The table below lists the volume per atom and density of 11 crystals that contain molybdenum, calculated with PET-OMAD-S in UPET.

| crystal | volume per atom (Å³) | density (g/cm³) |
|---|---|---|
| ZrMoC2 (P3m1) | 13.195 | 6.6 |
| CaMoS2Cl (I-4m2) | 23.398 | 3.3 |
| Mg2WMoH4O10 (P1) | 11.813 | 3.8 |
| WMo3N2 (P-4m2) | 11.808 | 11.7 |
| NbMo (Imm2) | 16.328 | 9.6 |
| Ru2Mo (cubic Laves) | 14.521 | 11.4 |
| ZrMoSi3Ge (Amm2) | 15.023 | 6.3 |
| Ti2Al5Mo (Pmm2) | 15.302 | 4.4 |
| Mo2SbAs (P-6m2) | 17.314 | 9.3 |
| TiMoSi4 (Amm2) | 13.780 | 5.1 |
| Ag2Mo3 (C2/m) | 15.652 | 10.7 |

The highest density in the table is that of WMo3N2, at 11.7 g/cm³, whereas CaMoS2Cl, at 3.3 g/cm³, has the lowest. A comparison of the density with the volume per atom reveals no clear trend for the crystals listed. Expressed in u and Å³, the mean atomic mass and the volume per atom give the density as their quotient, which becomes a value in g/cm³ after multiplication by 1.6605.

Whether each of these crystals can actually be prepared lies outside the scope of such calculations, and several of them are known only as hypothetical structures.